**Calculated degree of spin polarisation near the Fermi level, mean nearest-neighbour distance, maximum atomic spin moment and density of states near the Fermi level of crystals that contain copper**

Below are the degree of spin polarisation near the Fermi level, mean nearest-neighbour distance, maximum atomic spin moment and density of states near the Fermi level of 7 crystals that contain copper, each obtained from an LDA calculation in VASP.

```
crystal,structure,degree of spin polarisation (%),mean nearest-neighbour distance (Å),max. spin moment of an atom (μB),DOS within 0.2 eV of the Fermi level (states/eV per atom)
RbYCuN2,P-4m2,7.7,2.34,0.08,0.7
RbInCuN2,P-4m2,10.1,2.29,0.32,0.5
Sr2CuWO6,Fm-3m,57.5,2.09,0.62,0.2
CoCu,Cmmm,63.7,2.38,1.38,1.1
CoCuAgIr,P3m1,13.2,2.57,1.49,1.0
Co4Ni3Cu,Pmmm,70.4,2.40,1.55,1.3
Fe2NiCu,Cm,14.3,2.42,2.16,1.0
```

A larger maximum atomic spin moment mostly goes with a larger mean nearest-neighbour distance in this table. Sr2CuWO6 runs against this: its maximum atomic spin moment is larger than that of RbYCuN2 (0.62 μB against 0.08 μB), yet its mean nearest-neighbour distance is smaller (2.09 Å against 2.34 Å). Sr2CuWO6 sits at the bottom in mean nearest-neighbour distance with 2.09 Å. CoCuAgIr sits at the top with 2.57 Å. Not all crystals here are known to be makeable. Some exist only as calculated structures.